Table of density of states near the Fermi level, degree of spin polarisation near the Fermi level and maximum atomic spin moment for crystals that contain zirconium

The density of states near the Fermi level, degree of spin polarisation near the Fermi level and maximum atomic spin moment given here for 8 crystals that contain zirconium came from rSCAN calculations run in VASP. The structures used here had first been relaxed with PBEsol.

| crystal | DOS within 0.2 eV of the Fermi level (states/eV per atom) | degree of spin polarisation (%) | max. spin moment of an atom (μB) |
|---|---|---|---|
| Sr2ZrOsO6 (P4/mmm) | 0.2 | 73.83 | 1.478 |
| ZrCo2Sn (Heusler) | 0.2 | 98.60 | 1.202 |
| Sr2ZrRuO6 (P4/mmm) | 0.2 | 90.10 | 1.470 |
| ZrRu2N3 (I4/mmm) | 0.3 | 48.99 | 0.623 |
| Zr2HfVN4 (Pmm2) | 0.3 | 15.97 | 1.984 |
| Zr2Ti2CrN5 (Immm) | 0.3 | 4.24 | 2.862 |
| ZrNbVN3 (Imm2) | 0.4 | 25.78 | 1.858 |
| Zr2VRu3Si3 (Amm2) | 0.5 | 31.23 | 1.551 |

The degree of spin polarisation near the Fermi level was highest for ZrCo2Sn and lowest for Zr2Ti2CrN5, with values of 98.60 % and 4.24 %. Where the maximum atomic spin moment was larger, the degree of spin polarisation near the Fermi level was mostly lower. Sr2ZrRuO6 and ZrRu2N3 did not fit this. The maximum atomic spin moment of Sr2ZrRuO6 was larger (1.470 μB against 0.623 μB), but its degree of spin polarisation near the Fermi level, 90.10 %, was higher than the 48.99 % of ZrRu2N3. Averaged over the 4 crystals that contain nitrogen, the degree of spin polarisation near the Fermi level was 23.75 %. For the remaining crystals the mean was 73.44 %.